For 6 point defects in crystals that contain nitrogen, the maximum shift of a host atom and outward shift of the neighbours shown below come from calculations with PET-OMat-S, run in UPET.

```
crystal	crystal structure	defect	max. shift of a host atom (Å)	mean outward shift of neighbours (Å)
SrZrN2	R-3m	Zr-on-Sr antisite, cell of 52 atoms	0.307	-0.3
SiGe2Sn3N8	Pm	Sn vacancy (site 1 of 3), cell of 27 atoms	0.372	0.1
Ti2N	P4_2/mnm	Ti vacancy, cell of 23 atoms	0.116	0.0
Zr2HfTiN4	R3m	Zr vacancy (site 1 of 2), cell of 31 atoms	0.075	0.1
AlN	wurtzite	Al vacancy, cell of 35 atoms	0.178	0.2
InAlN2	P3m1	N vacancy (next to 3 Al and 1 In), cell of 35 atoms	0.360	0.1
```

No clear pattern links outward shift of the neighbours and maximum shift of a host atom among these crystals. The Al vacancy in AlN tops the list for outward shift of the neighbours with 0.2 Å, while the Zr-on-Sr antisite in SrZrN2 comes last with −0.3 Å.